For 10 sheets that contain tin we calculated energy above the bulk, effective electron mass and mean nearest-neighbour distance with rev-vdW-DF2, using VASP, and collected the results in the table.

| crystal | form | energy above the bulk (J/m²) | electron mass (mₑ) | mean nearest-neighbour distance (Å) |
|---|---|---|---|---|
| Sn4SeS3 | single layer | 0.51 | 0.2 | 2.648 |
| Ge2Sn2TeSe3 | 2 layers | 0.50 | 0.2 | 2.710 |
| Sn2TeSe | single layer | 0.46 | 0.1 | 2.821 |
| V2Sn3O8 | 2 layers | 0.34 | 2.6 | 1.834 |
| ZnSnTe2 | single layer | 0.31 | 0.3 | 2.730 |
| SnSe2 | 4 layers | 0.31 | 0.3 | 2.744 |
| SnSeS | single layer | 0.30 | 0.3 | 2.649 |
| ZnSnS2 | 2 layers | 0.29 | 0.6 | 2.441 |
| HfSn2SeS5 | single layer | 0.28 | 0.5 | 2.573 |
| MnSnP2S6 | single layer | 0.26 | 5.6 | 2.191 |

There is a tendency for the energy above the bulk to be lower in crystals whose effective electron mass is larger. Compare V2Sn3O8 with SnSeS. With 2.6 mₑ, V2Sn3O8 has a larger effective electron mass than SnSeS (0.3 mₑ), and still its energy above the bulk of 0.34 J/m² is higher than that of SnSeS, which is 0.30 J/m². Sn4SeS3 tops the table in energy above the bulk with 0.51 J/m², while MnSnP2S6 comes last with 0.26 J/m². The 3 crystals that contain tellurium have a mean energy above the bulk of 0.42 J/m². The others average 0.33 J/m².